All values in the table below are results of calculations with PBEsol in Quantum ESPRESSO. They give the linear thermal expansion coefficient at 300 K, mean nearest-neighbour distance and Grüneisen parameter of 8 crystals that contain strontium.

| crystal | structure | linear thermal expansion at 300 K (×10⁻⁶/K) | mean nearest-neighbour distance (Å) | Grüneisen parameter at 300 K |
|---|---|---|---|---|
| Sr2SeS | P4/mmm | 14.31 | 3.0430 | 1.49 |
| SrCa3Te4 | Pm-3m | 15.79 | 3.1902 | 1.50 |
| Sr2TeS | P4/mmm | 19.26 | 3.1616 | 1.91 |
| SrHCl | P4/nmm | 19.94 | 2.6515 | 1.61 |
| SrH2 | fluorite | 12.61 | 2.5088 | 1.00 |
| Sr2CaSbN | P4/mmm | 13.14 | 2.6981 | 1.39 |
| SrCu2Si2 | I4/mmm | 12.94 | 2.5591 | 1.63 |
| Ba2SrAl3Si3H3 | R3 | 11.95 | 2.1301 | 1.15 |

The linear thermal expansion coefficient at 300 K and the mean nearest-neighbour distance tend to rise together across the table. The tendency does not hold for SrHCl and Sr2SeS. With a linear thermal expansion coefficient at 300 K of 19.94 ×10⁻⁶/K, SrHCl exceeds Sr2SeS (14.31 ×10⁻⁶/K), but the mean nearest-neighbour distance of SrHCl, 2.6515 Å, is smaller than that of Sr2SeS, 3.0430 Å. With respect to the mean nearest-neighbour distance, the extremes are SrCa3Te4 at 3.1902 Å and Ba2SrAl3Si3H3 at 2.1301 Å.